Calculations with PBE in the unnamed plane-wave code give the mean nearest-neighbour distance and surface energy of the 12 films with (110) faces listed below.

```
crystal,crystal structure,film,mean nearest-neighbour distance (Å),surface energy (J/m²)
IrWO5(110),Amm2,4.1 Å,1.8216,0.77
AlN(110),zinc blende,6.2 Å,1.8323,2.20
NbN(110),zinc blende,8.4 Å,1.9818,0.99
WMoN(110),Imma,4.5 Å,1.9911,2.66
Sc2AlN3(110),I4/mmm,8.8 Å,2.0767,0.97
CrCo2Si(110),Heusler,4.0 Å,2.3680,2.15
TiVSi2Ge2(110),F222,6.3 Å,2.4526,1.53
WSiGe(110),I4mm,9.3 Å,2.5620,1.92
InAs(110),zinc blende,6.6 Å,2.6681,0.48
Mo(110),bcc,15.6 Å,2.6866,2.89
CeS(110),rock salt,22.1 Å,2.8223,1.22
BaS(110),rock salt,13.7 Å,3.0814,0.65
```

The mean nearest-neighbour distance ranges from 1.8216 Å for IrWO5(110) to 3.0814 Å for BaS(110). No clear connection between the surface energy and the mean nearest-neighbour distance appears among these crystals.